Table of calculated formation energy and volume per atom: crystals of space group Immm that contain aluminium

The values in this table come from PBEsol calculations in GPAW and cover the formation energy and volume per atom of 10 crystals of space group Immm that contain aluminium. Unlike the other columns, the mean atomic mass requires no calculation beyond the formula.

\begin{tabular}{lrrr}
\hline
crystal & formation energy (eV/atom) & mean atomic mass (u) & volume per atom (Å³) \\
\hline
ZnAl2 & 0.027 & 39.78 & 15.710 \\
Al3Ga2 & 0.010 & 44.08 & 16.774 \\
Al2Cu & -0.071 & 39.17 & 14.347 \\
Al3Cu2 & -0.097 & 41.61 & 13.887 \\
AlGaIn2Te3Se & -0.270 & 98.51 & 25.835 \\
Al3GaTe3Se & -0.285 & 76.55 & 23.262 \\
Ba3Al2Si2 & -0.384 & 74.59 & 30.417 \\
TaNb2Al9 & -0.392 & 50.80 & 15.666 \\
Al3CoNiRh & -0.741 & 50.25 & 12.225 \\
Sc2Al2InN5 & -1.178 & 32.87 & 10.448 \\
\hline
\end{tabular}

Sc2Al2InN5 marks the lower end of the volume per atom values with 10.448 Å³, and Ba3Al2Si2 the upper end with 30.417 Å³. Ranking the crystals by volume per atom and by mean atomic mass gives broadly similar orders, with a larger volume per atom usually meaning a higher mean atomic mass.

ZnAl2 departs from this tendency: its volume per atom is larger than that of Al3CoNiRh (15.710 Å³ against 12.225 Å³), yet its mean atomic mass is lower (39.78 u against 50.25 u). The 3 crystals that contain gallium have a mean volume per atom of 21.957 Å³, the others a mean of 16.100 Å³.